Calculated minimum optical phonon frequency, maximum zone-centre phonon frequency without LO shift and density for 9 crystals that contain carbon (MACE-MPA-0, MACE).

| crystal | min. optical phonon at Γ (cm⁻¹) | max. phonon at Γ, no LO shift (cm⁻¹) | density (g/cm³) |
|---|---|---|---|
| NbCrSiC (R3m) | 158.1 | 442 | 6.2 |
| Y3C2I (P-3m1) | 39.7 | 464 | 5.4 |
| Nb3CN2 (R32) | 206.8 | 506 | 7.9 |
| Mg3CO (Cmme) | -68.5 | 570 | 2.4 |
| W3MoC4 (Amm2) | 140.9 | 637 | 14.1 |
| Ni8AsC (P4/mmm) | -230.7 | 963 | 7.1 |
| ThP2C (R-3m) | -314.9 | 991 | 7.6 |
| ScMnBC (P4mm) | 102.4 | 1169 | 4.7 |
| SrCN2 (R-3m) | 182.9 | 1985 | 3.0 |

The highest density in the table is that of W3MoC4 (14.1 g/cm³), the lowest that of Mg3CO (2.4 g/cm³). Sorting by density does not put the maximum zone-centre phonon frequency without LO shift in any recognisable order. Frequencies listed as negative are imaginary. Where they occur, the structure is not stable in this form.